This table holds calculated band gaps for 18 crystals of space group P2_1/c. The method is PBEsol, and the program is SIESTA. The geometries come from an earlier relaxation with PBE. Unlike the other columns, mean atomic mass is taken from the formula rather than calculated.

| crystal | mean atomic mass (u) | band gap (eV) |
|---|---|---|
| Sr2ZnWO6 | 52.0 | 3.113 |
| K2SnBr6 | 75.1 | 1.706 |
| TiWO4 | 49.3 | 0.000 |
| TiTaO4 | 48.8 | 0.000 |
| TaNO | 70.3 | 1.838 |
| NaSb | 72.4 | 0.312 |
| LaTaO4 | 64.0 | 3.366 |
| HfSe2 | 112.1 | 0.564 |
| HfS2 | 80.9 | 0.807 |
| HfNbO4 | 55.9 | 0.000 |
| RhSi | 65.5 | 0.000 |
| HfSnO4 | 60.2 | 2.149 |
| LuTaO4 | 70.0 | 3.645 |
| HfO2 | 70.2 | 3.856 |
| ZrO2 | 41.1 | 3.464 |
| TiO2 | 26.6 | 2.284 |
| ScTaO4 | 48.3 | 3.590 |
| ZnCuS4 | 42.9 | 0.000 |

The band gap does not follow the mean atomic mass in any clear way. Averaged over the 12 crystals that contain oxygen, the band gap is 2.275 eV. Over the remaining crystals it is 0.565 eV.